I used VASP with PBE+D3(BJ) to calculate the minimum direct gap and ionisation energy of the 15 films that contain arsenic in this table. I did not relax the structures with the method used for these numbers. They were relaxed with PBE first.

\begin{tabular}{lrrrr}
\hline
crystal & crystal structure & film & minimum direct gap (eV) & ionisation energy (eV) \\
\hline
AlGa2SbAs2(100) & I-4m2 & 8.4 Å & 0.788 & 4.77 \\
InAs(110) & zinc blende & 8.7 Å & 0.789 & 4.90 \\
Al2GaAs3(100) & Imm2 & 6.1 Å & 0.725 & 5.24 \\
Al3Ga2As3P2(100) & Imm2 & 8.0 Å & 1.231 & 5.35 \\
Al5As2P3(11-20) & R3m & 7.9 Å & 1.502 & 5.57 \\
Al2AsP(11-20) & R3m & 4.0 Å & 2.198 & 5.83 \\
GaAlAs2(11-20) & R3m & 4.1 Å & 1.844 & 5.42 \\
Al4InAs2P3(010) & Cm & 4.0 Å & 2.150 & 5.72 \\
In5AsP4(100) & Imm2 & 8.5 Å & 1.124 & 5.16 \\
AlAs(10-10) & wurtzite & 14.0 Å & 1.603 & 5.31 \\
Ga3Sb2As(010) & Imm2 & 12.9 Å & 0.329 & 4.55 \\
AlGa2As3(11-20) & P3m1 & 8.1 Å & 1.310 & 5.10 \\
GaAs(110) & zinc blende & 10.2 Å & 0.895 & 4.92 \\
Ga3SbAs2(010) & Imm2 & 12.5 Å & 0.539 & 4.57 \\
Ga2SbAs(11-20) & R3m & 8.5 Å & 0.831 & 4.72 \\
\hline
\end{tabular}

The minimum direct gap ranges from 0.329 eV for Ga3Sb2As(010) to 2.198 eV for Al2AsP(11-20). As a rule in this table, a higher ionisation energy goes together with a larger minimum direct gap. Al2GaAs3(100) and GaAs(110) go against this. Al2GaAs3(100) has the higher ionisation energy of the two, 5.24 eV compared with 4.92 eV, but its minimum direct gap, 0.725 eV, is smaller than the 0.895 eV of GaAs(110).